## Computed band gap, electron affinity and ionisation energy for a set of sheets that contain tellurium

Every value in the table below is a calculated one: GPAW was used with PBE0@PBE to obtain the band gap, electron affinity and ionisation energy of 8 sheets that contain tellurium. Keep in mind that a different method, r2SCAN+D3(BJ), was used to relax the crystal structures before these calculations were done.

```
crystal              form  band gap (eV)  electron affinity (eV)  ionisation energy (eV)
GaTe             2 layers           2.61                    3.00                   5.611
Ga4TeSe3         2 layers           2.66                    3.25                   5.911
In2Te5       single layer           2.39                    3.35                   5.740
Ga5InTe6         2 layers           2.18                    3.40                   5.582
BiSb3Te6     single layer           1.77                    3.84                   5.608
Bi5SbTe9         2 layers           1.44                    4.06                   5.499
Bi2Sb2Te5S       2 layers           1.32                    4.10                   5.420
BiSb3Te3Se3      2 layers           1.18                    4.28                   5.466
```

The band gap is largest for Ga4TeSe3 (2.66 eV) and smallest for BiSb3Te3Se3 (1.18 eV). Crystals with a larger band gap tend to have a smaller electron affinity, although the trend is not strict. One exception is worth pointing out: Ga4TeSe3 has a larger band gap than GaTe (2.66 eV against 2.61 eV), but its electron affinity is larger, 3.25 eV compared with 3.00 eV. Averaged over the 4 crystals that contain antimony, the band gap is 1.43 eV. For the remaining crystals the average is 2.46 eV.